### Maximum atomic spin moment and density of states near the Fermi level of sheets that contain antimony

Each row is one of 6 sheets that contain antimony, with its maximum atomic spin moment and density of states near the Fermi level as calculated with PBEsol in Quantum ESPRESSO 7.5.

```
crystal    max. spin moment of an atom (μB)  DOS within 0.2 eV of the Fermi level (states/eV per atom)
Fe2SbCl                                2.41                                                      0.401
VMn2SbS5                               3.98                                                      0.499
VMn2SbSe5                              4.12                                                      0.507
VSbAs2Cl2                              1.45                                                      0.541
VMn2SbTe5                              4.13                                                      0.614
VSbP2Cl2                               1.21                                                      0.631
```

Sorting these crystals by density of states near the Fermi level tells us nothing clear about their maximum atomic spin moment.